Mean nearest-neighbour distance and band gap of crystals of space group Cmcm that contain lead

The table collects r2SCAN results from the unnamed code for the mean nearest-neighbour distance and band gap of 15 crystals of space group Cmcm that contain lead. The mean atomic mass is fixed by the formula and needs no calculation.

```
crystal	mean nearest-neighbour distance (Å)	band gap (eV)	mean atomic mass (u)
FePbO2	2.00	0.00	73.76
Cs2PbO3	2.40	2.06	86.84
MnPbO2	1.99	0.00	73.53
Rb2PbO3	2.33	1.84	71.02
TlPbI3	3.28	2.53	158.46
NiPbO2	1.97	0.64	74.47
WPb3BrClO5	2.25	2.77	90.98
ZrPb2	3.10	0.00	168.54
HfPb2	3.09	0.00	197.63
Na9Pb4	3.20	0.00	79.67
SnPbO3	2.16	2.48	74.78
Au2PbP2	2.40	0.00	132.62
Tl2PbO3	2.25	0.43	110.66
K2PbO3	2.26	1.66	55.57
La2PbO4	2.39	3.17	78.43
```

Along K2PbO3 1.66 eV, Rb2PbO3 1.84 eV, Cs2PbO3 2.06 eV, one element descends its group and the band gap rises with each step. Across the table, the mean atomic mass does not follow the band gap in any clear way.